## A table of maximum atomic spin moment and maximum gap near the Fermi level for point defects in crystals that contain silicon

Here we have 13 point defects in crystals that contain silicon. For each one the table gives the maximum atomic spin moment and maximum gap near the Fermi level. These are calculated values, from PBEsol runs in VASP 6.6.1.

| crystal | crystal structure | defect | max. spin moment of an atom (μB) | max. gap near the Fermi level (eV) |
|---|---|---|---|---|
| SiO2 | P3_221 | 16.7% B | 0.22 | 5.471 |
| NaCaSiHO4 | P2_1 | Na vacancy, cell of 31 atoms | 0.15 | 4.588 |
| Si2GeO6 | C2 | 25% Al | 0.22 | 4.226 |
| Y2Si2O7 | C2/m | Y interstitial, cell of 34 atoms | 0.19 | 3.893 |
| ZrHfSi2O8 | I-4 | Cl-doped, cell of 24 atoms | 0.49 | 3.893 |
| Si5GeN8 | Pm | Si vacancy (site 5 of 5), cell of 27 atoms | 0.64 | 3.624 |
| SiGeN2O | P2_1 | 25% B | 0.22 | 3.458 |
| SiGeSn2O8 | C2 | Al-doped, cell of 24 atoms | 0.17 | 2.759 |
| ZrSiO4 | I4_1/amd | Sb-doped, cell of 48 atoms | 0.31 | 2.547 |
| MgSiO3 | C2/m | 25% Sb | 0.24 | 1.352 |
| SiSeS | P1 | 25% P | 0.29 | 1.329 |
| SnSiO4 | Cmmm | 12.5% N | 0.58 | 0.630 |
| ZnSiN2 | R3m | Zn-on-N antisite (next to 3 Si and 1 Zn), cell of 28 atoms | 0.08 | 0.556 |

Which crystal has the largest maximum gap near the Fermi level? It is SiO2 with 16.7% B, at 5.471 eV. The smallest belongs to the Zn-on-N antisite in ZnSiN2, at 0.556 eV. Look at the maximum gap near the Fermi level and maximum atomic spin moment columns side by side. No clear trend appears in this set. The mean maximum gap near the Fermi level is 3.282 eV for the 10 crystals that contain oxygen. It is 1.836 eV for the others in the table.